## A look at maximum shift of a host atom and defect formation energy in hydrogen interstitials

Using SIESTA and LDA, we calculated the maximum shift of a host atom and defect formation energy for 11 hydrogen interstitials, and the table shows the results.

| crystal | crystal structure | defect | max. shift of a host atom (Å) | defect formation energy (eV) |
|---|---|---|---|---|
| Li3Sb | Fm-3m | H interstitial, cell of 33 atoms | 0.401 | 0.95 |
| SiSn3O8 | Cmmm | H interstitial, cell of 25 atoms | 0.379 | 0.24 |
| SnS2 | CdI2 type | H interstitial, cell of 28 atoms | 0.096 | 0.30 |
| MgZnF4 | Cmmm | H interstitial, −2% biaxial strain in the (001) plane, cell of 25 atoms | 0.275 | 2.51 |
| Li3N | P6/mmm | H interstitial, +1% biaxial strain in the (0001) plane, cell of 33 atoms | 0.595 | 0.19 |
| AlF3 | ReO3 type | H interstitial, cell of 33 atoms | 0.012 | 2.19 |
| InN | rock salt | H interstitial, cell of 33 atoms | 0.213 | 0.71 |
| ZrSn3S8 | C2/m | H interstitial, cell of 25 atoms | 0.114 | -0.29 |
| ZnS | zinc blende | H interstitial, cell of 33 atoms | 0.625 | 2.34 |
| Si3N4 | I-43d | H interstitial, cell of 29 atoms | 0.091 | 2.56 |
| WS2 | P6_3/mmc | H interstitial, cell of 25 atoms | 0.086 | 1.31 |

No crystal in the table exceeds the maximum shift of a host atom of the H interstitial in ZnS, at 0.625 Å, and none falls below that of the H interstitial in AlF3, at 0.012 Å. Sorting the crystals by defect formation energy does not bring any clear order to their maximum shifts of a host atom.

For these defects, which are neutral, the energies are given for atoms exchanged with the pure elements.